### Crystals of three elements: calculated volume per atom and elastic constant C12

For 10 crystals of three elements, the table reports the volume per atom and elastic constant C12. All entries come from PET-MAD-S 1.6 calculations that we run in UPET 0.3.1.

| crystal | structure | volume per atom (Å³) | C12 (GPa) |
|---|---|---|---|
| BeCd4Te5 | R3m | 32.6 | 29.5 |
| Pb3SeS2 | P-3m1 | 27.7 | 30.9 |
| InAgSn | half-Heusler | 25.9 | 48.4 |
| Hg2NF | R3m | 19.3 | 89.1 |
| Ba3PtO4 | I4/mmm | 18.1 | 121.5 |
| TaWMo2 | Heusler | 16.3 | 132.7 |
| Li4IN | R-3m | 15.6 | 29.0 |
| YAlN2 | P3m1 | 14.3 | 90.0 |
| RuWC | R3m | 11.6 | 217.0 |
| Ta2NbN3 | P-6 | 11.5 | 214.0 |

A larger volume per atom mostly goes with a lower elastic constant C12 in this set. The trend does not hold for InAgSn and Li4IN. Although the volume per atom of InAgSn is larger (25.9 Å³ against 15.6 Å³), its elastic constant C12 is higher (48.4 GPa against 29.0 GPa). Of all entries, RuWC shows the highest elastic constant C12, at 217.0 GPa, while Li4IN shows the lowest elastic constant C12, at 29.0 GPa.